## Computed Poisson's ratio, longitudinal speed of sound, Young's modulus and Debye temperature for a set of crystals of space group Pm

For 10 crystals of space group Pm, the table reports the Poisson's ratio, longitudinal speed of sound, Young's modulus and Debye temperature. All entries come from MACE-MPA-0 calculations that we run in MACE 0.3.16.

<table>
<tr><th>crystal</th><th>Poisson's ratio</th><th>longitudinal speed of sound (km/s)</th><th>Young's modulus (GPa)</th><th>elastic Debye temperature (K)</th></tr>
<tr><td>Ca4ZrHf3S12</td><td>0.29</td><td>4.46</td><td>68.04</td><td>289.0</td></tr>
<tr><td>Al2Ga2SbAs3</td><td>0.30</td><td>4.81</td><td>78.54</td><td>295.3</td></tr>
<tr><td>CoPt5Si2Ge</td><td>0.39</td><td>4.09</td><td>121.62</td><td>237.3</td></tr>
<tr><td>Ni3PtGe4</td><td>0.33</td><td>4.48</td><td>128.76</td><td>310.1</td></tr>
<tr><td>Be2Al3GaO8</td><td>0.32</td><td>8.55</td><td>166.70</td><td>665.3</td></tr>
<tr><td>TaPt7Si8</td><td>0.34</td><td>4.82</td><td>177.84</td><td>316.4</td></tr>
<tr><td>Ni3RuSi2Ge2</td><td>0.30</td><td>5.75</td><td>179.84</td><td>431.0</td></tr>
<tr><td>Al3CoNiCu</td><td>0.31</td><td>6.54</td><td>183.31</td><td>495.9</td></tr>
<tr><td>TiRuWN3</td><td>0.34</td><td>5.55</td><td>205.30</td><td>422.5</td></tr>
<tr><td>NiPdRu2Si4</td><td>0.28</td><td>6.29</td><td>223.88</td><td>480.4</td></tr>
</table>

The Young's modulus and the Debye temperature follow a common trend: where the Young's modulus is higher, the Debye temperature is usually higher too. Compared with Be2Al3GaO8, TiRuWN3 has a higher Young's modulus (205.30 GPa against 166.70 GPa), yet a lower Debye temperature (422.5 K against 665.3 K), contrary to the trend. With 223.88 GPa, NiPdRu2Si4 reaches the highest Young's modulus of the set. Ca4ZrHf3S12 marks the other end with 68.04 GPa.